# Table of maximum atomic spin moments for crystals of space group C2/c that contain oxygen

The table lists the maximum atomic spin moments of 12 crystals of space group C2/c that contain oxygen, calculated with r2SCAN in VASP. Crystal structures were taken from earlier PBE+U relaxations. The mean atomic mass was obtained from the formula of each crystal, not calculated.

| crystal | max. spin moment of an atom (μB) | mean atomic mass (u) |
|---|---|---|
| MnAgBO3 | 4.5 | 36.94 |
| LiCrW2O8 | 2.8 | 46.22 |
| Nb2Co3O8 | 2.6 | 37.74 |
| CoCuW2O8 | 1.0 | 51.51 |
| VAu3O4 | 0.0 | 88.23 |
| BaCrSiO5 | 2.2 | 37.18 |
| Tl4CoO3 | 2.5 | 115.56 |
| SrVGeO5 | 1.0 | 36.40 |
| Mg2Nb2VO8 | 2.5 | 31.80 |
| CoAg2P2O7 | 2.7 | 37.38 |
| Rb3KCr2O5 | 2.6 | 43.59 |
| ZnNiGe2O6 | 1.7 | 36.53 |

Knowing the maximum atomic spin moment of a crystal here says little about its mean atomic mass. For the 3 crystals that contain vanadium, the mean maximum atomic spin moment comes to 1.2 μB. The other crystals average 2.5 μB.